A table of formation energy, density of states near the Fermi level, maximum zone-centre phonon frequency without LO shift and lattice parameter a for crystals with the fluorite structure that contain silicon

This table gathers calculated values of formation energy, density of states near the Fermi level, maximum zone-centre phonon frequency without LO shift and lattice parameter a for 7 crystals with the fluorite structure that contain silicon. The calculations used r2SCAN and were run in the unnamed code.

| crystal | formation energy (eV/atom) | DOS within 0.2 eV of the Fermi level (states/eV per atom) | max. phonon at Γ, no LO shift (cm⁻¹) | a (Å) |
|---|---|---|---|---|
| CoSi2 | -0.41 | 0.3 | 347.8 | 5.31 |
| NiSi2 | -0.35 | 0.3 | 334.1 | 5.38 |
| TiSi2 | 0.18 | 0.7 | 313.9 | 5.93 |
| PtSi2 | -0.43 | 0.3 | 301.5 | 5.77 |
| PdSi2 | -0.15 | 0.3 | 263.6 | 5.77 |
| RuSi2 | -0.24 | 0.7 | 263.4 | 5.63 |
| SiGe2 | 0.56 | 0.5 | 227.0 | 6.14 |

The formation energy ranges from -0.43 eV/atom for PtSi2 to 0.56 eV/atom for SiGe2. The formation energy and the lattice parameter a broadly rise together: where the formation energy is higher, the lattice parameter a is mostly larger.

NiSi2 and PtSi2 go against this trend: NiSi2 has the higher formation energy of the two (-0.35 eV/atom against -0.43 eV/atom), yet its lattice parameter a is smaller (5.38 Å against 5.77 Å). The series NiSi2 -0.35 eV/atom, PdSi2 -0.15 eV/atom, PtSi2 -0.43 eV/atom gives a formation energy without a consistent direction.